Results for crystals that contain iodine: band gap, shear modulus and static permittivity

This table gathers calculated values of the band gap, shear modulus and static permittivity for 11 crystals that contain iodine. All of them come from PBEsol calculations run in VASP.

```
crystal            band gap (eV)  shear modulus (GPa)  static relative permittivity
Cs4I3Br (Im-3m)            3.854                  8.1                            10
Cs2IBr (Heusler)           4.094                  6.9                             9
LiS3I (P6_3)               1.739                  3.2                            60
Ca6AsP2I3 (C2/m)           1.435                 22.4                            12
Ca2SbI (P3m1)              1.548                  4.9                            10
CsRb3I2Br2 (I4mm)          3.397                  8.0                             9
Cs2RbI3 (P-3m1)            3.647                  7.6                             8
Cs4ICl3 (Im-3m)            4.448                  9.6                            12
Li2AgI3 (Cmc2_1)           3.005                  5.0                             5
K2IBrO6 (R3m)              2.801                 15.1                             9
LiI (wurtzite)             4.317                  4.5                             5
```

In this table, static permittivity and shear modulus show no clear relation to each other. The highest shear modulus in this set belongs to Ca6AsP2I3 (22.4 GPa), and the lowest shear modulus belongs to LiS3I (3.2 GPa). As is common for PBEsol, the calculated band gaps are typically smaller than measured band gaps. Calculations of this kind do not show whether all of these crystals can be made, and some of them exist only on paper.